Table of elastic constant C44 and mean nearest-neighbour distance for crystals of space group R3

Data: elastic constant C44 and mean nearest-neighbour distance of 14 crystals of space group R3, each value calculated in MACE with MACE-MPA-0.

```
crystal     C44 (GPa)  mean nearest-neighbour distance (Å)
TaCr3Si4        88.44                               2.3877
TiAl2GaO6       83.17                               1.9128
Co6PdPtSi8      79.35                               2.3482
Li2ZrWO6        79.07                               1.9794
Y3AlO6          71.06                               2.0543
Os4GeSn3        68.23                               2.5385
HfMn2SnO6       67.95                               2.0893
Sc3BiO6         64.22                               2.1216
ScRuBi2O6       50.55                               2.1288
AlInSn2O6       48.15                               2.0246
ScAl2InS6       32.04                               2.4547
NiPd3Si4        30.62                               2.4271
Na3NbH6O7       19.60                               1.4824
KHgAs3O6         4.70                               1.9015
```

The largest mean nearest-neighbour distance belongs to Os4GeSn3 (2.5385 Å), the smallest mean nearest-neighbour distance to Na3NbH6O7 (1.4824 Å). The mean nearest-neighbour distance does not follow the elastic constant C44 in any evident way in this table.

Whether every crystal listed here can be made is not determined by these calculations, and some are known only as calculated structures.